Computed lattice parameter a, density and formation energy for a set of crystals with the cubic Laves structure

For 10 crystals with the cubic Laves structure we collect here the lattice parameter a, density and formation energy, obtained from calculations with PET-OMat-S in UPET. The mean atomic mass is included for reference. It comes from the formula, not from the calculations.

```
crystal  a (Å)  density (g/cm³)  mean atomic mass (u)  formation energy (eV/atom)
KPb2     9.590              6.8                151.17                      -0.181
LaZn2    8.000              7.0                 89.89                      -0.335
LaRu2    7.704              9.9                113.68                      -0.091
NaPt2    7.580             12.6                137.72                      -0.352
YIr2     7.579             14.4                157.78                      -0.818
ZrV2     7.348              6.5                 64.37                       0.036
HfV2     7.310              9.5                 93.46                       0.022
TiV2     7.113              5.5                 49.92                       0.074
ZrFe2    7.030              7.8                 67.64                      -0.292
TaBe2    6.519              9.5                 66.32                      -0.218
```

Of the crystals in the table, TiV2 has the highest formation energy, at 0.074 eV/atom, and YIr2 the lowest, at -0.818 eV/atom. As a rule, crystals with a higher density tend to have a lower formation energy, though the tendency is not strict. A counterexample is provided by LaRu2 and LaZn2. With a density of 9.9 g/cm³, LaRu2 lies above LaZn2 at 7.0 g/cm³, but its formation energy, at -0.091 eV/atom, is higher than the -0.335 eV/atom found for LaZn2.